We calculate the maximum gap near the Fermi level, distance to the site's neighbours and change in volume per atom of 10 point defects in crystals that contain sulfur with r2SCAN+D4, using the unnamed plane-wave code, and collect the results in the table below.

| crystal | crystal structure | defect | max. gap near the Fermi level (eV) | mean distance to neighbours (Å) | change in volume (%) |
|---|---|---|---|---|---|
| MgZnCd2S4 | Pm | 25% Cl | 1.0 | 2.68 | 1.51 |
| MgS | rock salt | 3.7% As | 2.6 | 2.65 | 0.81 |
| CuInS2 | I-42d | As-doped, cell of 32 atoms | 0.6 | 2.59 | 2.26 |
| Ga2S3 | Cc | Sb-doped, cell of 40 atoms | 1.3 | 2.59 | 2.02 |
| GaS | R-3m | Cl-doped, +2.4% biaxial strain in the (0001) plane, cell of 64 atoms | 1.3 | 2.55 | −0.22 |
| ZnAg2SiS4 | Pc | Cd-doped, cell of 32 atoms | 2.2 | 2.51 | 1.69 |
| P2S7 | P-1 | Sb-doped, cell of 36 atoms | 1.1 | 2.50 | 1.93 |
| CaCu2S2 | P-3m1 | O-doped, cell of 45 atoms | 1.6 | 2.42 | 0.37 |
| CuBS2 | I-42d | 25% Zn | 1.7 | 2.30 | 1.24 |
| AlAgSeS | R3m | 25% Zn, +3% biaxial strain in the (0001) plane | 0.2 | 2.23 | 0.04 |

The change in volume per atom does not follow the maximum gap near the Fermi level in any clear way here. For maximum gap near the Fermi level, the values run between 0.2 eV for AlAgSeS with 25% Zn and 2.6 eV for MgS with 3.7% As.